## Density and Fermi velocity of crystals of space group Pmm2

We ran r2SCAN calculations in the unnamed plane-wave code for 10 crystals of space group Pmm2. The table shows the resulting density and Fermi velocity.

\begin{tabular}{lrr}
\hline
crystal & density (g/cm³) & mean Fermi velocity (×10⁵ m/s) \\
\hline
HfNbN2 & 10.937 & 3.3 \\
Ru2AsSe & 8.904 & 3.4 \\
VMoN2 & 7.807 & 3.9 \\
TaWSiC & 12.400 & 4.2 \\
TaWAs2 & 12.767 & 4.4 \\
PtRuW2 & 18.431 & 4.5 \\
TaMoN2 & 12.131 & 4.5 \\
AlAsPN & 3.896 & 6.3 \\
Au3Pd & 17.159 & 9.4 \\
SiGe2C & 4.835 & 9.5 \\
\hline
\end{tabular}

The density ranges from 3.896 g/cm³ for AlAsPN to 18.431 g/cm³ for PtRuW2. We see no clear pattern between density and Fermi velocity in this set. Among the entries, 3 contain tungsten. Their density averages 14.533 g/cm³, while the other crystals average 9.381 g/cm³.